## Films with (100) faces and their calculated mean nearest-neighbour distance and density of states near the Fermi level

Collected here are the mean nearest-neighbour distance and density of states near the Fermi level of 8 films with (100) faces. None of the values is taken from experiment, since each was obtained in a PBE calculation with GPAW 26.7.0.

```
crystal         crystal structure                     film  mean nearest-neighbour distance (Å)  DOS within 0.2 eV of the Fermi level (states/eV per atom)
AlSb(100)                   I-4m2                    5.5 Å                               2.9030                                                       0.31
Ga3Co(100)               P4_2/mnm                   15.7 Å                               2.3766                                                       0.51
TiAl4(100)                      –  11 Å, Al at the surface                               2.7277                                                       0.55
Ta7V2B6(100)                    –    9 Å, V at the surface                               2.1477                                                       0.64
YNi2Si2(100)               I4/mmm                    7.9 Å                               2.3955                                                       0.68
Zr9Si4C2(100)                   –   11 Å, C at the surface                               2.4217                                                       0.74
WMoSi2Ge2(100)               C2/m                    4.0 Å                               2.5463                                                       1.04
WMoSi4(100)                  C2/m                    3.9 Å                               2.5133                                                       1.13
```

Across this table, the density of states near the Fermi level and the mean nearest-neighbour distance show no clear relation to each other. The calculated mean nearest-neighbour distance reaches its largest value for AlSb(100), namely 2.9030 Å, and its smallest for Ta7V2B6(100), namely 2.1477 Å.